**Computed values of band gap on the k-point mesh and maximum atomic spin moment for crystals that contain chromium**

Listed in the table are the band gap on the k-point mesh and maximum atomic spin moment of 8 crystals that contain chromium, computed with PBE+U using the VASP 6.6.1 code. Gaps under 0.1 eV are given as zero.

| crystal | structure | gap on the k-point mesh (eV) | max. spin moment of an atom (μB) |
|---|---|---|---|
| CrIn2O5 | Cmcm | 0.84 | 2.17 |
| BaSr2Cr2O7 | I4/mmm | 0.00 | 2.27 |
| CrCu3F6 | I4/mmm | 0.00 | 3.02 |
| CrSnBiO5 | C2/m | 0.91 | 1.05 |
| NaCrAsO4 | P-1 | 1.28 | 3.72 |
| CrPb3O4F | I4/mcm | 1.33 | 2.87 |
| MgVCrO4 | C2/c | 1.86 | 2.92 |
| V3CrHgO10 | C2/m | 0.26 | 1.54 |

There is no obvious tendency connecting maximum atomic spin moment and band gap on the k-point mesh in this table, so one cannot be used to guess the other. The maximum atomic spin moment is largest for NaCrAsO4 (3.72 μB) and smallest for CrSnBiO5 (1.05 μB).